Young's modulus and bulk modulus for a set of crystals of space group P2_1/c

Below are the Young's modulus and bulk modulus of 11 crystals of space group P2_1/c. All values come from MACE-MPA-0 calculations run in MACE 0.3.16.

| crystal | Young's modulus (GPa) | bulk modulus (GPa) |
|---|---|---|
| Y2ZrCdO6 | 127.9 | 111 |
| MgInPO5 | 58.8 | 59 |
| TaMoO4 | 271.4 | 227 |
| HfVO4 | 249.7 | 217 |
| YScAl2O6 | 120.6 | 112 |
| La2LuYO6 | 165.8 | 139 |
| Sn2As2O7 | 38.8 | 19 |
| TaIrO4 | 245.4 | 262 |
| HfNbO4 | 195.3 | 206 |
| YNbO4 | 200.8 | 169 |
| NbGaO4 | 221.8 | 213 |

In general, the Young's modulus is higher where the bulk modulus is higher, with some exceptions. The trend does not hold for YScAl2O6 and Y2ZrCdO6. Although YScAl2O6 has the higher bulk modulus (112 GPa against 111 GPa), its Young's modulus is lower: 120.6 GPa against 127.9 GPa. From calculations of this kind alone, it cannot be said whether every one of these crystals can be made. Some exist only on paper.